Computed band gap and lattice parameter a across crystals with the zinc-blende structure

Using Quantum ESPRESSO with AM05, the band gap and lattice parameter a were calculated for 12 crystals with the zinc-blende structure, and the table below gives the values. Unlike the other columns, the mean atomic mass is not calculated but follows directly from the formula.

```
crystal  mean atomic mass (u)  band gap (eV)  a (Å)
SiC                        20          1.212   4.36
NiO                        37          0.000   4.41
GaP                        50          1.535   5.45
SiGe                       50          0.527   5.54
CdO                        64          0.000   5.09
RuSi                       65          0.320   5.26
SiSn                       73          0.484   6.01
MgTe                       76          2.422   6.47
InAs                       95          0.000   6.10
GeSn                       96          0.000   6.12
ZnTe                       96          1.288   6.08
PbTe                      167          0.577   7.25
```

GaP and SiGe have nearly the same lattice parameter a, 5.45 Å and 5.54 Å, but clearly different band gap, 1.535 eV and 0.527 eV. As far as this table shows, the band gap cannot be told from the lattice parameter a. The 3 crystals that contain tellurium have a mean band gap of 1.429 eV, the others one of 0.453 eV.